Using VASP at the r2SCAN level, the band gap and volume per atom were obtained for 14 crystals that contain beryllium. They are listed below.

```
crystal            structure  band gap (eV)  volume per atom (Å³)
BeHgF3      cubic perovskite           0.00                  10.6
Be2Si           antifluorite           0.00                  12.3
ZrBe5                    R32           0.00                  11.7
LaBe               CsCl type           0.00                  23.6
BePt2Si              Heusler           0.00                  12.8
BeAl2P2S               P-6m2           0.73                  18.6
ZnBeGeSnP4               I-4           1.24                  19.9
MgBeSe2                 R-3m           1.42                  17.6
BeCd2SeS2               Imm2           2.06                  22.3
Be2TeSe                P-4m2           2.28                  19.9
ZnBeS2                   R3m           3.31                  17.0
MgBeSe2                P-4m2           3.31                  21.5
SrBeO2                  Cmcm           4.14                  11.2
BeF2                fluorite           7.34                   7.7
```

Of all the entries, LaBe has the largest volume per atom, at 23.6 Å³. The smallest is that of BeF2, at 7.7 Å³. In this table the band gap and the volume per atom show no clear relation. The 4 crystals that contain selenium have a mean volume per atom of 20.3 Å³. The others average 14.5 Å³.